The following values of densities of states near the Fermi level were calculated for 13 crystals of two elements with LDA, using VASP 6.6.1. The mean atomic mass is not a calculated result but follows from the formula.

```
crystal   structure  DOS within 0.2 eV of the Fermi level (states/eV per atom)  mean atomic mass (u)
YNi5         P6/mmm                                                       1.22                 63.73
ZnAl         P4/mmm                                                       0.38                 46.18
Mn5Mo3       P4/mmm                                                       1.55                 70.32
Mg2Al5         C2/m                                                       0.42                 26.22
Na2Au        I4/mcm                                                       0.29                 80.98
Nb3Ge    Cu3Au type                                                       0.87                 87.84
ZrIr3    Cu3Au type                                                       0.66                166.97
Cu2Ge        P4/nmm                                                       0.33                 66.57
CoRu2          C2/c                                                       1.05                 87.02
TaRe           Cmmm                                                       0.52                183.58
IrW          P4/mmm                                                       0.43                188.03
Ta2Si        I4/mcm                                                       0.55                129.99
Hf4W3          Imm2                                                       1.06                180.78
```

- Mn5Mo3 shows the highest density of states near the Fermi level, 1.55 states/eV per atom, while Na2Au shows the lowest density of states near the Fermi level, 0.29 states/eV per atom.
- Within this set, the density of states near the Fermi level does not follow the mean atomic mass in any clear way.
- The mean atomic mass of TaRe (183.58 u) is close to that of Hf4W3 (180.78 u), whereas the density of states near the Fermi level differs markedly, at 0.52 states/eV per atom and 1.06 states/eV per atom.